### Ionisation energy, band gap, electron affinity and surface energy in films that contain aluminium, computed values

The table lists ionisation energy, band gap, electron affinity and surface energy for 7 films that contain aluminium, all calculated at the PBE level with Quantum ESPRESSO 7.5.

| crystal | crystal structure | film | ionisation energy (eV) | band gap (eV) | electron affinity (eV) | surface energy (J/m²) |
|---|---|---|---|---|---|---|
| LuAlO3(11-20) | R3c | 5.2 Å | 6.06 | 3.4 | 2.7 | 1.3 |
| AlAgO2(11-20) | R-3m | 7.3 Å | 5.22 | 1.4 | 3.8 | 1.1 |
| Sc3AlInN5(010) | Imm2 | 4.5 Å | 3.91 | 1.4 | 2.5 | 0.9 |
| Al5GaAs4P2(010) | Cm | 12.0 Å | 5.31 | 1.1 | 4.2 | 0.8 |
| Al2AsP(11-20) | R3m | 9.9 Å | 5.47 | 0.9 | 4.6 | 0.8 |
| Al2GaP3(11-20) | P3m1 | 3.9 Å | 5.90 | 2.1 | 3.8 | 0.7 |
| InAlSb2(11-20) | R3m | 9.1 Å | 4.75 | 0.9 | 3.9 | 0.4 |

The electron affinity ranges from 2.5 eV for Sc3AlInN5(010) to 4.6 eV for Al2AsP(11-20). Sorting by band gap puts the crystals roughly, but not strictly, in order of falling electron affinity. Al2GaP3(11-20) and Sc3AlInN5(010) go against this: Al2GaP3(11-20) has the larger band gap (2.1 eV against 1.4 eV), yet its electron affinity is larger, 3.8 eV against 2.5 eV. Averaged over the 3 crystals that contain phosphorus, the electron affinity is 4.2 eV, against 3.2 eV for the rest.